## Memo on ionisation energy and minimum direct gap of films with (110) faces

For 9 films with (110) faces I calculated the ionisation energy and minimum direct gap with HSE06 in VASP 6.6.1. The results are in the table that follows. I did not relax the structures in this step. They had been relaxed with PBEsol beforehand.

```
crystal,crystal structure,film,ionisation energy (eV),minimum direct gap (eV)
BiVO4(110),I4_1/amd,5.2 Å,8.80,4.75
AgCl(110),rock salt,3.8 Å,7.01,3.22
ZnSe(110),zinc blende,8.0 Å,6.33,3.04
CdSe(110),zinc blende,10.7 Å,6.22,2.19
BP(110),zinc blende,16.0 Å,5.94,2.35
InN(110),zinc blende,14.1 Å,5.82,0.96
AlCuTe2(110),I-42d,8.5 Å,5.62,2.00
InAs(110),zinc blende,12.9 Å,5.23,1.24
PbS(110),rock salt,14.6 Å,4.46,0.44
```

Of all entries, BiVO4(110) shows the highest ionisation energy (8.80 eV), while PbS(110) shows the lowest ionisation energy (4.46 eV). In general, a larger minimum direct gap goes with a higher ionisation energy in this set, with some exceptions. One exception is BP(110): its minimum direct gap is larger than that of CdSe(110) (2.35 eV against 2.19 eV), yet its ionisation energy is lower (5.94 eV against 6.22 eV).